For 8 crystals of space group Immm, the lattice parameter b, density of states near the Fermi level and volume per atom were calculated with BEEF-vdW using VASP. The results are collected in the following table. Unlike the other columns, the mean atomic mass is not obtained from the calculations but from the composition.

\begin{tabular}{lrrrr}
\hline
crystal & b (Å) & DOS within 0.2 eV of the Fermi level (states/eV per atom) & volume per atom (Å³) & mean atomic mass (u) \\
\hline
VCo2 & 3.518 & 1.48 & 11.47 & 56.27 \\
VPt2 & 3.822 & 0.75 & 14.86 & 147.03 \\
VCu2 & 3.932 & 0.80 & 12.56 & 59.34 \\
V3CN2 & 4.116 & 0.77 & 8.89 & 32.14 \\
TaAl2N3O & 4.217 & 0.28 & 12.36 & 41.85 \\
Ti3CN2 & 4.273 & 0.38 & 9.81 & 30.60 \\
Hf3CN2 & 4.568 & 0.26 & 12.00 & 95.92 \\
Zr3CN2 & 4.632 & 0.30 & 12.50 & 52.28 \\
\hline
\end{tabular}

- In most cases, a crystal with a higher mean atomic mass also has a larger volume per atom.
- VCo2 and TaAl2N3O run against this tendency. VCo2 has the higher mean atomic mass of the two (56.27 u against 41.85 u), yet its volume per atom is smaller (11.47 Å³ against 12.36 Å³).
- Along Ti3CN2 9.81 Å³, Zr3CN2 12.50 Å³, Hf3CN2 12.00 Å³, where a single element moves down its group, the volume per atom rises at some steps and falls at others.
- VPt2 shows the largest volume per atom, 14.86 Å³, whereas V3CN2 shows the smallest, 8.89 Å³.